A survey of crystals of space group Pm that contain silicon: computed formation energy, density and volume per atom

The following table reports calculated values of the formation energy, density and volume per atom for 12 crystals of space group Pm that contain silicon, obtained at the r2SCAN level in VASP. The mean atomic mass requires no calculation, since it is fixed by the formula of each crystal.

```
crystal,formation energy (eV/atom),density (g/cm³),mean atomic mass (u),volume per atom (Å³)
Hf2SiSnO8,-3.043,7.83,52.6,11.16
Zr3Hf5Si8,-0.902,8.41,86.9,17.17
ZrTiTa2Si4,-0.653,8.16,76.7,15.59
Pt8Si5Ge3,-0.609,12.76,119.9,15.61
NiPd2IrSi4,-0.564,8.55,72.0,13.98
ZrTi2NbSi8,-0.523,4.65,42.0,15.02
Ti2PtMoSi4,-0.458,7.10,62.4,14.59
HfTiW2Si4,-0.340,9.88,88.3,14.85
CoNiSiGe,-0.311,7.33,54.6,12.37
Mo4SiGe7,-0.181,8.20,76.7,15.54
Si4GeSn2C5,0.177,5.04,40.2,13.24
Si5Ge3C4,0.573,4.13,33.9,13.61
```

In most of these crystals a larger volume per atom is matched by a higher mean atomic mass, although this holds as a tendency rather than a rule. A counterexample is provided by ZrTi2NbSi8, whose volume per atom is larger than that of NiPd2IrSi4 (15.02 Å³ against 13.98 Å³) while its mean atomic mass is lower (42.0 u against 72.0 u). For the 3 crystals that contain zirconium, the mean volume per atom comes to 15.93 Å³, and for the remaining crystals to 13.88 Å³.